Each row of the table is one of 11 crystals of two elements, and the columns give the mean nearest-neighbour distance and elastic constant C11. These values were obtained by calculation with PET-OMAD-S in UPET.

| crystal | structure | mean nearest-neighbour distance (Å) | C11 (GPa) |
|---|---|---|---|
| PbTe | zinc blende | 3.12 | 26.69 |
| LaIn | CsCl type | 3.36 | 37.71 |
| Ag2O | Pn-3m | 2.04 | 79.57 |
| CaSi2 | P6/mmm | 2.61 | 96.70 |
| Zn7Pt3 | Im-3m | 2.54 | 128.11 |
| Si2Ge | P-3m1 | 2.37 | 151.08 |
| Hf2Rh | I4/mcm | 2.75 | 169.87 |
| In2O3 | R-3m | 1.94 | 173.20 |
| Al5W | P6_322 | 2.74 | 257.27 |
| ReMo | P3m1 | 2.73 | 325.04 |
| RhRu | P-3m1 | 2.62 | 545.78 |

For elastic constant C11 and mean nearest-neighbour distance, this table shows no clear relation.